### Computed work function and density of states near the Fermi level, films that contain nitrogen

The work function and density of states near the Fermi level shown here were calculated for 17 films that contain nitrogen with SIESTA 5.4.2 at the LDA level. All structures were taken from an earlier relaxation with r2SCAN.

```
crystal           crystal structure    film  work function (eV)  DOS within 0.2 eV of the Fermi level (states/eV per atom)
Zr2TaC2N(001)                I4/mmm   6.8 Å               3.150                                                       0.29
HfTi2CN2(010)                  Imm2   8.7 Å               3.205                                                       0.29
Zr2Ti2C3N(11-20)               R-3m   7.9 Å               3.504                                                       0.31
Zr3HfNbN5(010)                 Imm2   9.0 Å               2.574                                                       0.31
ZrN(001)                  rock salt  11.4 Å               2.558                                                       0.34
Ti3CN2(001)                  I4/mmm  12.7 Å               3.233                                                       0.36
Hf3CN2(001)                    Immm   9.6 Å               2.785                                                       0.40
Zr2Hf3N5(010)                  Immm   4.5 Å               2.475                                                       0.46
HfTiN2(10-10)                 P-3m1   6.2 Å               3.856                                                       0.49
ZrHf2TiN4(010)                 C2/m   6.3 Å               3.027                                                       0.50
YNbN2(11-20)               P6_3/mmc   6.3 Å               2.573                                                       0.54
Nb6C5N(10-10)                 P-31m  13.8 Å               3.993                                                       0.55
TaNbCN(11-20)                  P3m1   4.5 Å               3.836                                                       0.64
VMoN2(10-10)                  P-3m1   7.2 Å               4.651                                                       0.65
ZrHf3N4(010)                   C2/m   4.8 Å               3.406                                                       0.67
Hf4CN(010)                     Cmmm  11.3 Å               2.992                                                       0.75
Ti6NO(10-11)                  P-31c   8.0 Å               2.780                                                       1.05
```

Compared crystal by crystal, work function and density of states near the Fermi level follow no recognizable pattern. Similar work function does not mean similar density of states near the Fermi level: Hf3CN2(001) and Ti6NO(10-11) have work functions of 2.785 eV and 2.780 eV, yet densities of states near the Fermi level of 0.40 states/eV per atom and 1.05 states/eV per atom.